The table lists the distance to the site's neighbours and substitution energy of 14 bromine-doped crystals, calculated with PET-OMat-S in UPET.

| crystal | crystal structure | defect | mean distance to neighbours (Å) | substitution energy (eV) |
|---|---|---|---|---|
| WS2 | – | Br-doped, sheet, cell of 36 atoms | 2.638 | 1.2 |
| WSeS | – | Br-doped, sheet, cell of 36 atoms | 2.642 | 1.2 |
| Cu2AgPS4 | Pmn2_1 | Br-doped, cell of 32 atoms | 2.656 | 0.6 |
| LiGaSe2 | Pna2_1 | Br-doped, cell of 32 atoms | 2.704 | 0.2 |
| Li2S | Immm | Br-doped, +3.6% biaxial strain in the (110) plane, cell of 24 atoms | 2.740 | 1.4 |
| WSi2 | P6_222 | Br-doped, cell of 27 atoms | 2.742 | 4.7 |
| PdSe2 | Pa-3 | Br-doped, cell of 24 atoms | 2.803 | 0.4 |
| ZnCdSe2 | P6_3mc | Br-doped, −1.5% biaxial strain in the (0001) plane, cell of 32 atoms | 2.812 | 0.5 |
| MgCdS2 | R3m | Br-doped, cell of 28 atoms | 2.829 | 0.6 |
| ZrHfNbTe6 | – | Br-doped, sheet, cell of 27 atoms | 2.831 | -0.9 |
| HfTeSe | – | Br-doped, sheet, cell of 36 atoms | 2.847 | -1.0 |
| Zn2Cd4Se3S3 | P3m1 | Br-doped, cell of 36 atoms | 2.947 | 0.2 |
| GeBi2Te4 | – | Br-doped, sheet, cell of 28 atoms | 3.106 | -0.5 |
| GeSb2Te4 | R-3m | Br-doped, cell of 28 atoms | 3.305 | -0.3 |

In most cases, where the substitution energy is higher, the distance to the site's neighbours is smaller. Compare Br-doped MgCdS2 and Br-doped LiGaSe2: the first has the higher substitution energy, 0.6 eV against 0.2 eV, but its distance to the site's neighbours is larger, 2.829 Å against 2.704 Å. With 3.305 Å, Br-doped GeSb2Te4 has the largest distance to the site's neighbours of all, while the distance to the site's neighbours of Br-doped WS2, 2.638 Å, is the smallest in the table. The mean distance to the site's neighbours is 3.022 Å for the 4 crystals that contain tellurium and 2.751 Å for the others.

The defects carry no charge, and atoms removed or added are exchanged with the pure elements.